We report the density, density of states near the Fermi level and volume per atom of 10 crystals that contain tantalum, calculated at the PBEsol level with Quantum ESPRESSO. The formula alone determines the mean atomic mass listed in the table.

| crystal | density (g/cm³) | DOS within 0.2 eV of the Fermi level (states/eV per atom) | volume per atom (Å³) | mean atomic mass (u) |
|---|---|---|---|---|
| TaVO4 (I-4m2) | 6.808 | 0.514 | 12.0 | 49 |
| TiTa2NbC4 (Cmmm) | 10.677 | 0.326 | 10.7 | 69 |
| ZrTaCN (P4/mmm) | 10.896 | 0.319 | 11.4 | 75 |
| Hf2Ta2NbC5 (R-3m) | 12.658 | 0.266 | 11.4 | 87 |
| TaC (P6_3mc) | 11.676 | 0.354 | 13.7 | 96 |
| Ta3WC4 (Pm-3m) | 14.960 | 0.345 | 10.7 | 97 |
| TaWCN (P-6m2) | 15.400 | 0.179 | 10.5 | 98 |
| TaNbGe2 (R-3m) | 9.919 | 0.648 | 17.5 | 105 |
| TiTaRu2 (Pmma) | 12.102 | 0.665 | 14.8 | 108 |
| Ta2CoCu (P4/mmm) | 14.385 | 0.911 | 14.0 | 121 |

- In general, volume per atom and density of states near the Fermi level rise together in this set.
- For ZrTaCN and Ta3WC4, the trend is reversed: 11.4 Å³ against 10.7 Å³ in volume per atom, but 0.319 states/eV per atom against 0.345 states/eV per atom in density of states near the Fermi level, so the density of states near the Fermi level of ZrTaCN is lower.
- The 6 crystals that contain carbon have a mean volume per atom of 11.4 Å³, the others 14.6 Å³.

No conclusion on whether these crystals can be made follows from the calculations, and some have never been made.